### Properties of sheets that contain antimony: effective hole mass and mean nearest-neighbour distance

Listed here are 6 sheets that contain antimony with their effective hole mass and mean nearest-neighbour distance. The values were calculated with r2SCAN+D4, using VASP.

```json
[
  {"crystal": "Sb2AsPSe8", "form": "single layer", "hole mass (mₑ)": 0.154, "mean nearest-neighbour distance (Å)": 2.316},
  {"crystal": "Sb2TeSe2", "form": "single layer", "hole mass (mₑ)": 0.641, "mean nearest-neighbour distance (Å)": 2.872},
  {"crystal": "Sb2AsPS8", "form": "single layer", "hole mass (mₑ)": 0.246, "mean nearest-neighbour distance (Å)": 2.156},
  {"crystal": "Sb2S3", "form": "single layer", "hole mass (mₑ)": 0.792, "mean nearest-neighbour distance (Å)": 2.702},
  {"crystal": "BiSbTe3", "form": "3 layers", "hole mass (mₑ)": 1.182, "mean nearest-neighbour distance (Å)": 3.060},
  {"crystal": "Sb2Te2Se", "form": "single layer", "hole mass (mₑ)": 0.279, "mean nearest-neighbour distance (Å)": 2.982}
]
```

As a rule, though not without exceptions, the crystals whose effective hole mass is larger also have the larger mean nearest-neighbour distance. Compared with Sb2Te2Se, Sb2S3 has the larger effective hole mass (0.792 mₑ against 0.279 mₑ) and yet the smaller mean nearest-neighbour distance (2.702 Å against 2.982 Å). The mean nearest-neighbour distance is largest for BiSbTe3 and smallest for Sb2AsPS8, the two values being 3.060 Å and 2.156 Å.